Using Quantum ESPRESSO, the elastic constant C11 and mean nearest-neighbour distance of 11 crystals that contain cadmium were calculated with PBEsol. The results are set out in the table below.

<table>
<tr><th>crystal</th><th>structure</th><th>C11 (GPa)</th><th>mean nearest-neighbour distance (Å)</th></tr>
<tr><td>MgCdSe2</td><td>R-3m</td><td>118</td><td>2.760</td></tr>
<tr><td>MgCdTe2</td><td>P-4m2</td><td>60</td><td>2.793</td></tr>
<tr><td>CdO</td><td>wurtzite</td><td>137</td><td>2.189</td></tr>
<tr><td>MgZnCd2O4</td><td>P3m1</td><td>137</td><td>2.040</td></tr>
<tr><td>LiCdN</td><td>half-Heusler</td><td>199</td><td>2.298</td></tr>
<tr><td>LiMgCdPd</td><td>F-43m</td><td>90</td><td>2.772</td></tr>
<tr><td>Cd2HgTe3</td><td>P3m1</td><td>64</td><td>2.818</td></tr>
<tr><td>K4CdSb2</td><td>R-3m</td><td>25</td><td>3.150</td></tr>
<tr><td>Cd2TeSe</td><td>P3m1</td><td>65</td><td>2.683</td></tr>
<tr><td>MgCdTe2</td><td>R3m</td><td>60</td><td>2.795</td></tr>
<tr><td>Al2CdS4</td><td>spinel</td><td>111</td><td>2.433</td></tr>
</table>

Crystals with a larger mean nearest-neighbour distance mostly have a lower elastic constant C11. An exception is LiCdN: its mean nearest-neighbour distance is larger than that of MgZnCd2O4 (2.298 Å against 2.040 Å), yet its elastic constant C11 is higher (199 GPa against 137 GPa). The mean nearest-neighbour distance ranges from 2.040 Å for MgZnCd2O4 to 3.150 Å for K4CdSb2.